Listed below are 8 crystals of space group C2/c that contain oxygen with their effective electron mass, volume per atom and band gap. All values were calculated with r2SCAN, using VASP 6.6.1.

```
crystal     electron mass (mₑ)  volume per atom (Å³)  band gap (eV)
BaSrZrHfO6                0.58                 14.24          4.129
Ta2O5                     1.98                 12.03          3.605
LuAlSi2O7                 0.45                 11.30          5.073
CsLuC2O6                  1.06                 15.23          5.014
NaSbO2                    0.40                 15.29          1.719
CaSi2O5                   0.46                 10.07          5.797
SnO2                      0.30                 16.19          1.770
BaCaPdO3                  0.45                 15.52          0.432
```

A larger band gap tends to go with a smaller volume per atom, though not in every case. One exception: CsLuC2O6 has a larger band gap than Ta2O5, 5.014 eV against 3.605 eV, but a larger volume per atom, 15.23 Å³ against 12.03 Å³. LuAlSi2O7 (5.073 eV) and CsLuC2O6 (5.014 eV) are close in band gap, yet their volume per atom values, 11.30 Å³ and 15.23 Å³, differ clearly.